## Table: distance to the site's neighbours and change in volume per atom of point defects in crystals that contain nickel

Entries: 17 point defects in crystals that contain nickel. Columns: distance to the site's neighbours and change in volume per atom, as calculated with SevenNet-l3i5 in SevenNet 0.13.0.

\begin{tabular}{lrrrr}
\hline
crystal & crystal structure & defect & mean distance to neighbours (Å) & change in volume (\%) \\
\hline
Al5Ni2Ru3 & P2/m & 16.7\% Mn & 2.753 & -0.30 \\
MnNi2Sb & Heusler & 25\% Li & 2.704 & 1.83 \\
Co2Ni2SiGe & Pm & 12.5\% Au & 2.700 & 3.60 \\
NiRuSi & Pm & Al-doped, cell of 24 atoms & 2.669 & 1.16 \\
NiMo & P4/mmm & 25\% W, +1.6\% biaxial strain in the (001) plane & 2.659 & 0.00 \\
MnCoNiPd & Pmmm & 12.5\% Zn & 2.658 & 0.17 \\
La3Ni2O6 & I4/mmm & S-doped, cell of 33 atoms & 2.632 & 3.92 \\
MnFe2Ni9 & Cmmm & 5.56\% Ag & 2.615 & 3.53 \\
Zn3Ni3Ge2 & Pmm2 & 25\% Si & 2.614 & -0.29 \\
MnZnNi6 & P4/mmm & In-doped, cell of 32 atoms & 2.595 & 1.58 \\
Fe2Ni5Pt & Cmmm & 25\% Ru & 2.572 & 1.05 \\
FeNi3 & Cmmm & 16.7\% Cu & 2.519 & 2.57 \\
Fe2Ni & CdI2 type & Zn-doped, cell of 27 atoms & 2.504 & -1.75 \\
Ni & fcc & Mn-doped, cell of 27 atoms & 2.482 & -0.03 \\
MnNiP & P-62m & 16.7\% Se & 2.466 & 4.47 \\
Co2NiSi6 & P-3m1 & Ge-doped, cell of 36 atoms & 2.373 & 0.63 \\
Co2NiS4 & spinel & Au-doped, cell of 28 atoms & 2.365 & 3.30 \\
\hline
\end{tabular}

Knowing the distance to the site's neighbours of a crystal here says little about its change in volume per atom. For Ge-doped Co2NiSi6 and Au-doped Co2NiS4 the distance to the site's neighbours is close, 2.373 Å against 2.365 Å, while the change in volume per atom clearly differs, 0.63 % against 3.30 %.